Calculated mean nearest-neighbour distance, shear modulus and minimum optical phonon frequency of crystals of space group Cm

This table collects PET-OMAD-S results for the mean nearest-neighbour distance, shear modulus and minimum optical phonon frequency of 19 crystals of space group Cm. I performed the calculations with UPET. Unlike the other columns, the mean atomic mass requires no calculation and is derived from the formula alone.

| crystal | mean nearest-neighbour distance (Å) | mean atomic mass (u) | shear modulus (GPa) | min. optical phonon at Γ (cm⁻¹) |
|---|---|---|---|---|
| AlB5P6 | 1.9870 | 22 | 102.90 | 94.2 |
| InB7As3P5 | 2.0058 | 36 | 91.80 | 67.2 |
| Y3Sc4N7 | 2.2582 | 39 | 135.74 | 145.7 |
| Si8GeSn3 | 2.4210 | 54 | 37.42 | 48.3 |
| Si5Ge6Sn | 2.4077 | 58 | 39.51 | 46.1 |
| ScIn5N6 | 2.1352 | 59 | 47.21 | 79.4 |
| Al3In2Sb2N3 | 2.1069 | 60 | 34.14 | 58.1 |
| Si5Ge5PbC | 2.2536 | 60 | 43.01 | 57.4 |
| Ti2Ta4WC7 | 2.1616 | 78 | 161.75 | 81.4 |
| TaNbSi2Ge2 | 2.6806 | 79 | 99.07 | 138.5 |
| GaIn4BAs6 | 2.4267 | 82 | 29.15 | 38.1 |
| NaLaZn2Ag2 | 2.7785 | 85 | 16.24 | 65.3 |
| Ga4InSb2As3 | 2.5133 | 86 | 29.09 | 46.4 |
| AlIn2SbAs2 | 2.5597 | 88 | 25.03 | 46.9 |
| Ga3In3Sb5P | 2.5986 | 99 | 23.08 | 33.4 |
| AlGa3Bi3P | 2.5479 | 112 | 20.91 | 24.9 |
| In2CdSnSb4 | 2.8010 | 118 | 19.98 | 35.2 |
| Bi2Sb2Te5Se | 2.9892 | 138 | 16.24 | 31.9 |
| TaAgW3 | 2.6946 | 168 | 75.39 | 60.5 |

Of all entries, Y3Sc4N7 has the highest minimum optical phonon frequency (145.7 cm⁻¹) and AlGa3Bi3P the lowest (24.9 cm⁻¹). In general, the minimum optical phonon frequency is higher where the shear modulus is higher, although the trend is not strict. An exception is found for Si5Ge6Sn and NaLaZn2Ag2: the shear modulus of Si5Ge6Sn is higher (39.51 GPa against 16.24 GPa), yet its minimum optical phonon frequency is lower (46.1 cm⁻¹ against 65.3 cm⁻¹). The 3 crystals that contain nitrogen have a mean minimum optical phonon frequency of 94.4 cm⁻¹, against 57.2 cm⁻¹ for the rest.